Calculated band gap, density and mean nearest-neighbour distance for crystals of space group Cm that contain arsenic

Take 15 crystals of space group Cm that contain arsenic. Their band gap, density and mean nearest-neighbour distance were worked out with r2SCAN in the unnamed plane-wave code, and that is what the table shows. We didn't calculate the mean atomic mass. You can read it off the chemical formula.

| crystal | band gap (eV) | density (g/cm³) | mean nearest-neighbour distance (Å) | mean atomic mass (u) |
|---|---|---|---|---|
| Bi5SbAs6 | 0.0 | 7.634 | 2.676 | 134.68 |
| In6As5P | 0.2 | 5.406 | 2.616 | 91.21 |
| In5As2P3 | 0.6 | 5.059 | 2.575 | 81.69 |
| Zn3In3As2PTe3 | 0.7 | 5.441 | 2.504 | 92.02 |
| Al3InSbAs3 | 1.2 | 4.370 | 2.501 | 67.79 |
| AlInAuAs3 | 0.0 | 6.217 | 2.495 | 93.92 |
| Ga6Sb4AsP | 0.4 | 5.346 | 2.486 | 84.27 |
| GaIn3AsP3 | 0.9 | 4.837 | 2.473 | 72.75 |
| Al3Ga2InAs6 | 1.3 | 4.580 | 2.465 | 65.40 |
| Al4GaAs5 | 1.8 | 4.011 | 2.457 | 55.23 |
| Al6SbAs4P | 1.9 | 3.624 | 2.442 | 51.19 |
| Al4SbAsP2 | 1.1 | 3.286 | 2.421 | 45.82 |
| Al2GaAsP2 | 1.8 | 3.399 | 2.382 | 43.43 |
| Ga3BAs3N | 0.0 | 5.414 | 2.041 | 57.34 |
| Al5Ga3As4N4 | 0.0 | 4.367 | 1.972 | 43.74 |

Al3InSbAs3 and Al5Ga3As4N4 have nearly the same density, 4.370 g/cm³ and 4.367 g/cm³, yet their band gaps are clearly apart, at 1.2 eV and 0.0 eV. If you sort by density, the band gaps tend to drop as you go, so a higher density mostly goes with a smaller band gap. Compare Zn3In3As2PTe3 with Al5Ga3As4N4. The density is higher for Zn3In3As2PTe3 (5.441 g/cm³ against 4.367 g/cm³), but the band gap of Zn3In3As2PTe3 is larger (0.7 eV against 0.0 eV). If you split the table, the 8 crystals that contain aluminium come to a mean band gap of 1.1 eV, and the rest to 0.4 eV.